## Band gap and effective electron mass of crystals that contain titanium from calculation

For 7 crystals that contain titanium, the band gap and effective electron mass were calculated with PBE using SIESTA and are given below. The mean atomic mass is not a calculated result but follows directly from the formula.

```
crystal               band gap (eV)  electron mass (mₑ)  mean atomic mass (u)
Ti2Pt2SiGe (R3m)               0.86                 0.6                  97.8
Mg2TiSnO6 (P4/mmm)             0.90                 0.3                  31.1
La2TiRuO6 (R-3)                0.90                 0.8                  52.3
Ba3HfTi2O9 (P4mm)              1.73                 0.7                  55.3
Ba4ZrHfTi2O12 (Amm2)           2.35                 0.7                  55.3
ZrTiO4 (P2_1)                  2.60                 3.8                  33.8
TiGe2O6 (C2)                   3.93                 1.6                  32.1
```

The band gap ranges from 0.86 eV for Ti2Pt2SiGe to 3.93 eV for TiGe2O6. As a tendency, the band gap is larger for the crystals with a larger effective electron mass. The tendency fails for La2TiRuO6 and Ba3HfTi2O9. Although La2TiRuO6 has the larger effective electron mass, 0.8 mₑ against 0.7 mₑ, its band gap of 0.90 eV is smaller than the 1.73 eV of Ba3HfTi2O9.